A survey of crystals of space group P-6 that contain boron: computed shear modulus, elastic constant C13, elastic constant C44 and lattice parameter a

For 9 crystals of space group P-6 that contain boron, the shear modulus, elastic constant C13, elastic constant C44 and lattice parameter a listed in the table are results of calculations carried out with UPET at the PET-OMat-S level.

| crystal | shear modulus (GPa) | C13 (GPa) | C44 (GPa) | a (Å) |
|---|---|---|---|---|
| AlPd6BBi | 30 | 120.29 | 48 | 7.1104 |
| Sc6SiSnB | 43 | 59.92 | 59 | 7.5366 |
| Cr6SiSnB | 64 | 110.55 | 69 | 6.5457 |
| Zr6SiSnB | 58 | 90.37 | 72 | 7.5281 |
| Mn6AlBSb | 51 | 76.50 | 75 | 6.5319 |
| Hf6SiSnB | 69 | 97.90 | 89 | 7.4787 |
| Hf6AlBSb | 74 | 89.01 | 89 | 7.5245 |
| Ti6AlBSb | 76 | 78.92 | 91 | 7.0518 |
| Ti6SiSnB | 78 | 89.72 | 95 | 6.9804 |

At one end of the range of shear moduli stands Ti6SiSnB with 78 GPa, at the other AlPd6BBi with 30 GPa. The data suggest that the elastic constant C44 is generally higher in crystals whose shear modulus is higher. One departure from the trend concerns Cr6SiSnB and Mn6AlBSb. Although the shear modulus of Cr6SiSnB is higher, at 64 GPa compared with 51 GPa, its elastic constant C44 is lower, 69 GPa against 75 GPa. No monotonic trend in the shear modulus appears along Ti6SiSnB 78 GPa, Zr6SiSnB 58 GPa, Hf6SiSnB 69 GPa, a series in which only one element moves down its group.